# A table of crystals of space group Cmcm with their volume per atom and bulk modulus

For 10 crystals of space group Cmcm, the volume per atom and bulk modulus were calculated with r2SCAN, using the unnamed plane-wave code, and are collected in the table that follows. The column of mean atomic masses is derived from the formulas and not from the calculations.

| crystal | volume per atom (Å³) | bulk modulus (GPa) | mean atomic mass (u) |
|---|---|---|---|
| Si | 21.70 | 84.5 | 28.09 |
| Li2In | 18.59 | 30.5 | 42.90 |
| Zr3AlN | 17.50 | 145.6 | 62.93 |
| Zr2HfAlN | 17.22 | 150.5 | 80.39 |
| Li2Al | 16.54 | 32.8 | 13.62 |
| MoO3 | 14.29 | 102.9 | 35.99 |
| WO3 | 13.97 | 158.8 | 57.96 |
| Al2Ru | 13.75 | 179.9 | 51.68 |
| ZrAl2O5 | 11.15 | 170.8 | 28.15 |
| MgGe2O5 | 10.57 | 187.8 | 31.20 |

The bulk modulus is highest for MgGe2O5, which reaches 187.8 GPa, and lowest for Li2In, which has 30.5 GPa. The volume per atom and the bulk modulus tend to move in opposite directions: where the volume per atom is larger, the bulk modulus is mostly lower. The tendency does not hold in every case. Compare Zr3AlN and Li2Al: the former has the larger volume per atom (17.50 Å³ against 16.54 Å³), but its bulk modulus is higher (145.6 GPa against 32.8 GPa). Averaged over the 4 crystals that contain oxygen, the bulk modulus is 155.1 GPa. For the remaining crystals the mean is 104.0 GPa.